Calculated band gap and Poisson's ratio of crystals that contain oxygen

The table below lists the band gap and Poisson's ratio of 9 crystals that contain oxygen, all calculated at the r2SCAN level with the unnamed plane-wave code.

\begin{tabular}{lrrr}
\hline
crystal & structure & band gap (eV) & Poisson's ratio \\
\hline
LaAgO2 & R-3m & 3.309 & 0.392 \\
LaGa2Ag3O6 & C2/m & 1.396 & 0.363 \\
Zr2TeSO2 & P2\_1 & 1.939 & 0.333 \\
Cd4SO3 & Pm-3m & 0.382 & 0.324 \\
ScGa2InO6 & R3 & 3.558 & 0.319 \\
Sc2AsPO8 & I-4m2 & 5.037 & 0.291 \\
Ba2Fe2Se2OF2 & I4/mmm & 0.000 & 0.284 \\
Ca3TaO4 & Pm-3m & 0.000 & 0.259 \\
Li8GeO6 & P6\_3cm & 4.388 & 0.217 \\
\hline
\end{tabular}

Within this table, the Poisson's ratio and the band gap show no clear relation to one another. Although the Poisson's ratio of Cd4SO3, 0.324, is close to that of ScGa2InO6, 0.319, their band gaps differ markedly, at 0.382 eV and 3.558 eV.